## Crystals that contain fluorine: densities of states near the Fermi level

Below you'll find densities of states near the Fermi level of 11 crystals that contain fluorine, as calculated with PBE in GPAW 26.7.0. Structures came from an earlier relaxation with PBEsol. Keep in mind that the mean atomic mass is simply worked out from the formula.

| crystal | mean atomic mass (u) | DOS within 0.2 eV of the Fermi level (states/eV per atom) |
|---|---|---|
| Lu3Si2F (P-4m2) | 100.01 | 0.79 |
| CsMoF3 (cubic perovskite) | 57.17 | 1.06 |
| FeF2 (rutile) | 31.28 | 0.44 |
| Li4CuAsF3 (P6/mmm) | 24.80 | 0.45 |
| Ag2F (CdI2 type) | 78.25 | 0.12 |
| NbSF2 (P4/mmm) | 40.74 | 0.47 |
| PdF2 (rutile) | 48.14 | 0.78 |
| K2AgRuF6 (Fm-3m) | 40.11 | 0.76 |
| NbSe2F (P4/mmm) | 67.46 | 0.39 |
| MgCuH3F (Amm2) | 18.31 | 0.08 |
| Li3WF6 (Fm-3m) | 31.86 | 1.57 |

Comparing density of states near the Fermi level with mean atomic mass across the table, I don't see a clear pattern. The highest density of states near the Fermi level in the table belongs to Li3WF6 at 1.57 states/eV per atom, and the lowest to MgCuH3F at 0.08 states/eV per atom.